**Crystals of space group P3m1: band gaps**

The table holds calculated band gaps. It covers 10 crystals of space group P3m1. The method is PBE+D3, and the program is PySCF. The structures used here come from an earlier relaxation with PBE+D3(BJ). The column of mean atomic mass comes from the chemical formula alone.

| crystal | mean atomic mass (u) | band gap (eV) |
|---|---|---|
| GeSeS | 61 | 0.000 |
| Ga2TeSe | 87 | 0.288 |
| Ga4Te3S | 87 | 0.425 |
| In2SeS | 85 | 0.494 |
| SnSeS | 77 | 0.681 |
| Ga2In2SeS3 | 68 | 0.788 |
| Al4Te2SeS | 59 | 0.877 |
| Ga2SeS | 63 | 1.055 |
| Al2SeS | 41 | 1.293 |
| Ga4SeS3 | 57 | 1.320 |

The band gap ranges from 0.000 eV for GeSeS to 1.320 eV for Ga4SeS3. Crystals with a higher mean atomic mass mostly have a smaller band gap. Compare In2SeS with GeSeS. The mean atomic mass of In2SeS, 85 u, is higher than the 61 u of GeSeS. The band gap of In2SeS, 0.494 eV, is larger than the 0.000 eV of GeSeS. This goes against the tendency. The series Al2SeS 1.293 eV, Ga2SeS 1.055 eV, In2SeS 0.494 eV replaces one element by the next one down its group. Each step lowers the band gap.